Listed below are 6 crystals with the wurtzite structure with their formation energy, minimum direct gap, lattice parameter a and density. All values were calculated with RPBE in GPAW.

```json
[
  {"crystal": "SiC", "formation energy (eV/atom)": -0.23, "minimum direct gap (eV)": 3.9, "a (Å)": 3.114, "density (g/cm³)": 3.103},
  {"crystal": "ZnS", "formation energy (eV/atom)": -0.78, "minimum direct gap (eV)": 2.1, "a (Å)": 3.893, "density (g/cm³)": 3.867},
  {"crystal": "InP", "formation energy (eV/atom)": -0.26, "minimum direct gap (eV)": 0.5, "a (Å)": 4.241, "density (g/cm³)": 4.469},
  {"crystal": "ZnTe", "formation energy (eV/atom)": -0.50, "minimum direct gap (eV)": 1.1, "a (Å)": 4.409, "density (g/cm³)": 5.252},
  {"crystal": "CdTe", "formation energy (eV/atom)": -0.51, "minimum direct gap (eV)": 0.7, "a (Å)": 4.730, "density (g/cm³)": 5.305},
  {"crystal": "ZnSe", "formation energy (eV/atom)": -0.68, "minimum direct gap (eV)": 1.2, "a (Å)": 4.097, "density (g/cm³)": 4.904}
]
```

The largest lattice parameter a in the table is found for CdTe (4.730 Å), and the smallest for SiC (3.114 Å). A tendency can be seen for the lattice parameter a to be larger where the density is higher. Against this tendency, ZnSe has a higher density than InP (4.904 g/cm³ against 4.469 g/cm³) and still a smaller lattice parameter a (4.097 Å against 4.241 Å).

It should be borne in mind that RPBE usually gives slightly larger volumes than measured, and therefore slightly low densities.